This table summarises the elastic constant C12, minimum optical phonon frequency and Young's modulus of 7 crystals of space group P-62m. The values are not measured but were calculated with PET-OMat-S in UPET.

<table>
<tr><th>crystal</th><th>C12 (GPa)</th><th>min. optical phonon at Γ (cm⁻¹)</th><th>Young's modulus (GPa)</th></tr>
<tr><td>Li6CoPb2</td><td>22.2</td><td>−54.0</td><td>37.0</td></tr>
<tr><td>Ba2NaLiBi2</td><td>18.1</td><td>42.9</td><td>30.0</td></tr>
<tr><td>Ba2NaLiSb2</td><td>23.8</td><td>52.0</td><td>33.4</td></tr>
<tr><td>Ba2NaLiAs2</td><td>24.2</td><td>54.0</td><td>37.2</td></tr>
<tr><td>Ba2NaLiP2</td><td>33.3</td><td>56.1</td><td>32.6</td></tr>
<tr><td>LiMg10Pb</td><td>24.0</td><td>57.5</td><td>38.8</td></tr>
<tr><td>VFeGe</td><td>98.9</td><td>100.2</td><td>201.9</td></tr>
</table>

The minimum optical phonon frequency is highest for VFeGe, at 100.2 cm⁻¹, and lowest for Li6CoPb2, at −54.0 cm⁻¹. In general, the elastic constant C12 increases with the minimum optical phonon frequency, although the correspondence is not strict.

Ba2NaLiBi2 departs from this trend. Its minimum optical phonon frequency is higher than that of Li6CoPb2 (42.9 cm⁻¹ against −54.0 cm⁻¹), yet its elastic constant C12 is lower (18.1 GPa against 22.2 GPa). In the series Ba2NaLiP2 56.1 cm⁻¹, Ba2NaLiAs2 54.0 cm⁻¹, Ba2NaLiSb2 52.0 cm⁻¹, Ba2NaLiBi2 42.9 cm⁻¹, a single element is replaced by the next one down its group, and the minimum optical phonon frequency falls at each step. The table follows the common practice of reporting imaginary phonon frequencies as negative values. A structure with one or more of these is not stable in the form considered.